### Computed surface energy and density of states near the Fermi level of films with (100) faces

The table lists 14 films with (100) faces with their surface energy and density of states near the Fermi level, calculated with PBEsol in GPAW.

| crystal | crystal structure | film | surface energy (J/m²) | DOS within 0.2 eV of the Fermi level (states/eV per atom) |
|---|---|---|---|---|
| TiZnTe4(100) | P2/m | 17.7 Å | 0.077 | 0.5 |
| In4Au(100) | C2/m | 9.2 Å | 0.555 | 0.4 |
| CaAg(100) | Cmcm | 6.1 Å | 0.777 | 0.6 |
| HfNbO4(100) | I-4m2 | 4.0 Å | 0.781 | 0.4 |
| LaAl2Pd2(100) | P4/nmm | 4.4 Å | 1.308 | 0.7 |
| PtGe2(100) | Pnnm | 11.5 Å | 1.706 | 0.5 |
| TiSiGe(100) | C2/c | 8.5 Å | 1.798 | 0.5 |
| Fe2As(100) | P4/nmm | 5.4 Å | 1.800 | 1.0 |
| Al2CoNi(100) | Pmma | 4.0 Å | 2.094 | 0.8 |
| TiNb(100) | Cmmm | 6.4 Å | 2.215 | 1.4 |
| TiSi2(100) | Cmcm | 3.5 Å | 2.349 | 1.3 |
| TaNb(100) | Cmmm | 4.9 Å | 2.613 | 0.9 |
| HfNi4W(100) | C2/m | 3.9 Å | 2.639 | 1.2 |
| ZrHfN2(100) | Pmmn | 4.7 Å | 2.833 | 0.6 |

The density of states near the Fermi level and the surface energy tend to rise together: a higher density of states near the Fermi level usually means a higher surface energy. Fe2As(100) and ZrHfN2(100) go against this tendency: Fe2As(100) has the higher density of states near the Fermi level (1.0 states/eV per atom against 0.6 states/eV per atom), yet its surface energy, 1.800 J/m², is lower than that of ZrHfN2(100), 2.833 J/m².